## Minimum direct gap, volume per atom, formation energy and density of crystals of space group P-31m

The table lists minimum direct gap, volume per atom, formation energy and density for 9 crystals of space group P-31m. All values were calculated with r2SCAN in VASP 6.6.1.

```json
[
  {"crystal": "Li2SnF6", "minimum direct gap (eV)": 6.31, "volume per atom (Å³)": 10.547, "formation energy (eV/atom)": -3.01, "density (g/cm³)": 4.31},
  {"crystal": "LiScPb2O6", "minimum direct gap (eV)": 2.05, "volume per atom (Å³)": 12.709, "formation energy (eV/atom)": -1.80, "density (g/cm³)": 7.35},
  {"crystal": "GeSb2O6", "minimum direct gap (eV)": 2.35, "volume per atom (Å³)": 13.108, "formation energy (eV/atom)": -1.42, "density (g/cm³)": 5.80},
  {"crystal": "Li3AlGa2O6", "minimum direct gap (eV)": 5.65, "volume per atom (Å³)": 8.748, "formation energy (eV/atom)": -2.41, "density (g/cm³)": 4.48},
  {"crystal": "CaSb2O6", "minimum direct gap (eV)": 3.94, "volume per atom (Å³)": 13.412, "formation energy (eV/atom)": -2.14, "density (g/cm³)": 5.22},
  {"crystal": "SrSb2O6", "minimum direct gap (eV)": 3.96, "volume per atom (Å³)": 14.553, "formation energy (eV/atom)": -2.15, "density (g/cm³)": 5.42},
  {"crystal": "CaTa2O6", "minimum direct gap (eV)": 4.72, "volume per atom (Å³)": 13.343, "formation energy (eV/atom)": -3.27, "density (g/cm³)": 6.89},
  {"crystal": "LiAlPb2O6", "minimum direct gap (eV)": 0.37, "volume per atom (Å³)": 11.340, "formation energy (eV/atom)": -1.57, "density (g/cm³)": 7.97},
  {"crystal": "BaSb2O6", "minimum direct gap (eV)": 3.87, "volume per atom (Å³)": 15.816, "formation energy (eV/atom)": -2.15, "density (g/cm³)": 5.56}
]
```

The density and the minimum direct gap tend to move in opposite directions in this table. Compare CaTa2O6 with CaSb2O6. The density is 6.89 g/cm³ for CaTa2O6 and 5.22 g/cm³ for CaSb2O6. The minimum direct gap is 4.72 eV for CaTa2O6 and 3.94 eV for CaSb2O6, so CaTa2O6 has the larger minimum direct gap despite its higher density. Consider CaSb2O6 5.22 g/cm³, SrSb2O6 5.42 g/cm³, BaSb2O6 5.56 g/cm³. Only one element differs, moving down a group, and the density rises throughout.